### Computed longitudinal speed of sound, lattice parameter c and bulk modulus for crystals of space group P2_1

For 13 crystals of space group P2_1, the longitudinal speed of sound, lattice parameter c and bulk modulus were calculated with PBEsol using the unnamed code, and the results are given in the table.

```
crystal,longitudinal speed of sound (km/s),c (Å),bulk modulus (GPa)
HfTiSe4,3.64,6.477,54
LuNbO4,5.92,5.306,168
LuTaO4,5.46,5.308,180
SiGe,5.64,5.790,69
SiGeN2O,7.21,5.387,95
NbAlO4,8.44,5.119,225
SiSn,3.72,6.329,37
GeSn,3.65,7.458,47
YNbO4,6.61,5.336,147
ScNbO4,7.87,5.194,198
YTaO4,5.98,5.337,166
SiC,9.00,4.752,142
ZnH4SeN2,3.53,7.214,23
```

The bulk modulus is highest for NbAlO4 (225 GPa) and lowest for ZnH4SeN2 (23 GPa). In most cases, the lattice parameter c is smaller where the bulk modulus is higher. The tendency does not hold for LuTaO4 and SiC. With a bulk modulus of 180 GPa, LuTaO4 exceeds SiC (142 GPa), but its lattice parameter c, 5.308 Å, is larger than that of SiC, 4.752 Å. The 7 crystals that contain oxygen have a mean bulk modulus of 168 GPa, compared with 62 GPa for the remaining crystals.